Crystals that contain tantalum: bulk modulus, minimum optical phonon frequency, mean nearest-neighbour distance and shear modulus

This log entry collects the bulk modulus, minimum optical phonon frequency, mean nearest-neighbour distance and shear modulus of 8 crystals that contain tantalum, calculated at the PET-OMAD-S level in UPET.

```
crystal,structure,bulk modulus (GPa),min. optical phonon at Γ (cm⁻¹),mean nearest-neighbour distance (Å),shear modulus (GPa)
Ta2NbP3,P-6m2,189.77,121,2.519,108
Ta2CuRu,P4mm,218.10,128,2.635,74
ZrTaN2,P-6,256.74,167,2.150,152
HfTaC2,P4/mmm,267.54,152,2.252,168
Ta2PC,P6_3/mmc,236.96,90,2.293,135
Ta3Si2Ge4,C222,166.67,102,2.600,114
Ta2AgRu,I4/mmm,216.06,115,2.815,43
Ta3C2,R3m,247.89,76,2.163,85
```

As a rule, though with exceptions, the bulk modulus is lower in crystals whose mean nearest-neighbour distance is larger. Not every pair follows the tendency. The mean nearest-neighbour distance of Ta2CuRu is larger than that of Ta2NbP3 (2.635 Å versus 2.519 Å), while its bulk modulus of 218.10 GPa is higher than the 189.77 GPa of Ta2NbP3. Looking down the mean nearest-neighbour distance column, the values run from 2.150 Å for ZrTaN2 to 2.815 Å for Ta2AgRu.